Below are the band gaps of 7 crystals that contain sulfur. These were computed, not measured. We used PBEsol0 as run in VASP 6.6.1. The geometries came from an earlier relaxation with PBEsol. The mean atomic mass was not a result of the calculations. It followed from the formula.

| crystal | structure | band gap (eV) | mean atomic mass (u) |
|---|---|---|---|
| TiSO5 | Pnma | 4.41 | 22.85 |
| Mg2Zn2SeS3 | P3m1 | 3.60 | 44.32 |
| Zn4TeSe2S | Cm | 2.46 | 72.39 |
| Zn5Te4S | R3m | 2.07 | 86.94 |
| Cd5Te4S | R3m | 1.71 | 110.45 |
| CdHg2S3 | Cm | 1.46 | 101.63 |
| Hg5Te4S | R3m | 0.55 | 154.54 |

The band gap was largest for TiSO5 (4.41 eV) and smallest for Hg5Te4S (0.55 eV). A larger band gap generally went with a lower mean atomic mass. This was a tendency, not a strict rule. An exception appeared with Cd5Te4S. Its band gap of 1.71 eV exceeded the 1.46 eV of CdHg2S3. Its mean atomic mass of 110.45 u was nonetheless higher than that of CdHg2S3, which was 101.63 u. Down one group of the periodic table, the band gap went down step by step: Zn5Te4S 2.07 eV, Cd5Te4S 1.71 eV, Hg5Te4S 0.55 eV.